Here we look at 8 films that contain oxygen. For each one, the mean nearest-neighbour distance and band gap were computed with r2SCAN, using the unnamed plane-wave code, and the results are collected in the table.

| crystal | crystal structure | film | mean nearest-neighbour distance (Å) | band gap (eV) |
|---|---|---|---|---|
| Sr2CuO3(001) | Immm | 19.0 Å | 2.134 | 0.00 |
| Ba2MoO4(001) | I4/mmm | 20.2 Å | 2.234 | 0.00 |
| LaInO(100) | P4/nmm | 4.0 Å | 2.465 | 0.00 |
| SrCu2O3(100) | Cmmm | 9.8 Å | 1.992 | 0.00 |
| Ag2O3(010) | Fdd2 | 6.5 Å | 1.966 | 0.27 |
| Sc2O3(0001) | R-3c | 4.8 Å | 1.948 | 3.00 |
| SiGeO4(100) | Cmmm | 12.3 Å | 1.763 | 3.72 |
| KNa2AsO4(100) | I-42m | 8.6 Å | 1.953 | 3.87 |

As a rough rule, crystals with a larger mean nearest-neighbour distance tend to have a smaller band gap. KNa2AsO4(100) and Sc2O3(0001) run against this tendency. KNa2AsO4(100) has the larger mean nearest-neighbour distance of the two (1.953 Å and 1.948 Å), while its band gap is larger (3.87 eV and 3.00 eV).